**Elastic constant C12, elastic constant C44, Young's modulus and formation energy computed for crystals of two elements**

For 6 crystals of two elements, the elastic constant C12, elastic constant C44, Young's modulus and formation energy were calculated with WC in GPAW 26.7.0 and collected in the table below.

| crystal | structure | C12 (GPa) | C44 (GPa) | Young's modulus (GPa) | formation energy (eV/atom) |
|---|---|---|---|---|---|
| GeSn | zinc blende | 38.3 | 38.5 | 77.3 | 0.025 |
| BP | zinc blende | 81.2 | 187.7 | 371.4 | −0.446 |
| BP | wurtzite | 63.8 | 134.0 | 372.2 | −0.436 |
| SiGe | zinc blende | 53.7 | 68.5 | 137.4 | 0.026 |
| WO3 | ReO3 type | 46.0 | 70.2 | 334.1 | −2.174 |
| TaC | zinc blende | 185.9 | 87.2 | 220.6 | −0.077 |

The formation energy ranged from −2.174 eV/atom for WO3 to 0.026 eV/atom for SiGe. A higher formation energy mostly went together with a lower Young's modulus. An exception was BP (wurtzite): its formation energy of −0.436 eV/atom was higher than the −2.174 eV/atom of WO3, yet its Young's modulus, 372.2 GPa, was higher than that of WO3, 334.1 GPa.